I calculated the band gaps for 10 crystals of space group Cm with WC, using Quantum ESPRESSO, and list the results below. All structures used here had first been relaxed with PBEsol. The mean atomic mass needs no calculation. I derived it from the formula of each crystal.

```
crystal     mean atomic mass (u)  band gap (eV)
Hf3Ta5C5                   115.4            0.0
Ir8Si7Ge                   112.9            0.0
Cu6Te5Se                    91.5            0.0
Al3InAs4                    61.9            1.1
La5YO9                      61.8            3.8
FeCo5                       58.4            0.0
Zn5Se2S3                    58.1            1.4
Cs2BrClO6                   47.7            4.0
Al3Ga2InP6                  43.4            1.3
Al2Ga3InN6                  38.5            1.7
```

- With mean atomic mass values of 61.9 u and 61.8 u, Al3InAs4 and La5YO9 are almost equal in this respect, yet their band gap differs clearly: 1.1 eV against 3.8 eV.
- Crystals with a higher mean atomic mass mostly have a smaller band gap.
- La5YO9 and Al3Ga2InP6 go against this: La5YO9 has the higher mean atomic mass of the two (61.8 u against 43.4 u), yet its band gap is larger (3.8 eV against 1.3 eV).
- I see the same kind of exception when comparing Al3InAs4 with FeCo5. The mean atomic mass of Al3InAs4 is higher, 61.9 u against 58.4 u, yet the band gap of Al3InAs4 is larger, 1.1 eV against 0.0 eV for FeCo5.